Below are the bulk modulus, mean nearest-neighbour distance, formation energy and maximum zone-centre phonon frequency without LO shift of 14 crystals that contain iron. All values come from calculations with MACE-MPA-0 in MACE 0.3.16.

```
crystal	bulk modulus (GPa)	mean nearest-neighbour distance (Å)	formation energy (eV/atom)	max. phonon at Γ, no LO shift (cm⁻¹)
FeAu3 (C2/m)	131	2.78	0.136	171.7
FeIr2Sn3 (Cmmm)	137	2.70	-0.132	228.3
ZnCdFeNi (Pmm2)	104	2.61	0.165	223.9
Fe2Co3Ag3 (Pmmm)	139	2.61	0.377	223.7
Fe3WSb4 (P2/m)	104	2.61	0.220	216.1
Fe2Pd (C2/c)	146	2.58	0.045	214.5
Fe5Co2Pd3 (P4/mmm)	163	2.56	-0.014	229.2
FeNi2Rh (Pmm2)	206	2.54	-0.063	244.9
MgFeCo2 (P4/mmm)	128	2.50	0.038	286.2
Fe7Co (P2/m)	212	2.48	-0.009	272.1
MnFe2Co (P-6m2)	152	2.46	0.062	214.1
MnFe2 (I4/mmm)	97	2.46	0.078	180.3
Mn3GaFe3Si (R3m)	163	2.43	-0.189	342.8
CrFe2B3 (Amm2)	233	1.94	-0.399	774.0
```

On the whole, the bulk modulus and the formation energy move in opposite directions: where the bulk modulus is higher, the formation energy is mostly lower. The trend does not hold for Fe2Co3Ag3 and MnFe2. Although Fe2Co3Ag3 has the higher bulk modulus, 139 GPa compared with 97 GPa, its formation energy of 0.377 eV/atom is higher than that of MnFe2, 0.078 eV/atom. Of the crystals in the table, CrFe2B3 has the highest bulk modulus (233 GPa) and MnFe2 has the lowest bulk modulus (97 GPa). FeIr2Sn3 and Fe2Co3Ag3 almost share a bulk modulus (137 GPa, 139 GPa), while their formation energy values, −0.132 eV/atom and 0.377 eV/atom, lie clearly apart.